# Formation energy and effective electron mass computed for a set of crystals that contain oxygen

The formation energy and effective electron mass given here for 10 crystals that contain oxygen are results of rVV10 calculations run in the unnamed code.

\begin{tabular}{lrrr}
\hline
crystal & structure & formation energy (eV/atom) & electron mass (mₑ) \\
\hline
MgGeSn2O4 & Pm & -1.63 & 0.41 \\
Mg5CdPb6O12 & I4mm & -1.67 & 0.35 \\
PtO2 & CdI2 type & -0.61 & 0.86 \\
GeO & Cmce & -1.17 & 0.38 \\
PdPtS4O10 & P-1 & -0.94 & 2.44 \\
LaTaPb2O6 & Pmm2 & -2.41 & 0.40 \\
Ge7SnO8 & Cm & -1.30 & 0.44 \\
La2MnCdO6 & R-3 & -2.68 & 1.60 \\
WMoO6 & Pmc2\_1 & -2.18 & 0.87 \\
Y2Ge2O5 & P-3m1 & -2.33 & 0.41 \\
\hline
\end{tabular}

The table shows no clear relation between the formation energy and the effective electron mass.